## Results for crystals that contain tungsten: volume per atom and formation energy

For 9 crystals that contain tungsten, the volume per atom and formation energy were calculated with PBE using VASP, and the results are collected in the table below. The mean atomic mass in the table is not a calculated result but follows directly from the chemical formula.

```json
[
  {"crystal": "MnZnW", "structure": "Ama2", "mean atomic mass (u)": 101.4, "volume per atom (Å³)": 13.32, "formation energy (eV/atom)": 0.19},
  {"crystal": "ReW6Mo", "structure": "Pmmm", "mean atomic mass (u)": 173.2, "volume per atom (Å³)": 16.21, "formation energy (eV/atom)": 0.11},
  {"crystal": "Mn3W2Si", "structure": "P6_3/mmc", "mean atomic mass (u)": 93.4, "volume per atom (Å³)": 12.72, "formation energy (eV/atom)": -0.23},
  {"crystal": "PtIrW2", "structure": "Pmm2", "mean atomic mass (u)": 188.7, "volume per atom (Å³)": 15.33, "formation energy (eV/atom)": -0.28},
  {"crystal": "Li2Cu2WS4", "structure": "I-42m", "mean atomic mass (u)": 50.3, "volume per atom (Å³)": 18.33, "formation energy (eV/atom)": -0.44},
  {"crystal": "CrWP2", "structure": "P3m1", "mean atomic mass (u)": 74.4, "volume per atom (Å³)": 13.53, "formation energy (eV/atom)": -0.45},
  {"crystal": "HfW3S4O4", "structure": "Cmmm", "mean atomic mass (u)": 76.9, "volume per atom (Å³)": 15.23, "formation energy (eV/atom)": -1.28},
  {"crystal": "NbW2MoO8", "structure": "Cmmm", "mean atomic mass (u)": 57.0, "volume per atom (Å³)": 11.50, "formation energy (eV/atom)": -2.05},
  {"crystal": "Ta2NbWO8", "structure": "C2/m", "mean atomic mass (u)": 63.9, "volume per atom (Å³)": 11.84, "formation energy (eV/atom)": -2.38}
]
```

The mean atomic mass and the formation energy broadly move together: crystals with a higher mean atomic mass mostly show a higher formation energy. PtIrW2 and MnZnW go against this tendency. PtIrW2 has the higher mean atomic mass (188.7 u against 101.4 u), yet its formation energy is lower (-0.28 eV/atom against 0.19 eV/atom). Another such case is HfW3S4O4. Its mean atomic mass is higher than that of Li2Cu2WS4 (76.9 u and 50.3 u respectively), yet its formation energy is lower (-1.28 eV/atom as opposed to -0.44 eV/atom).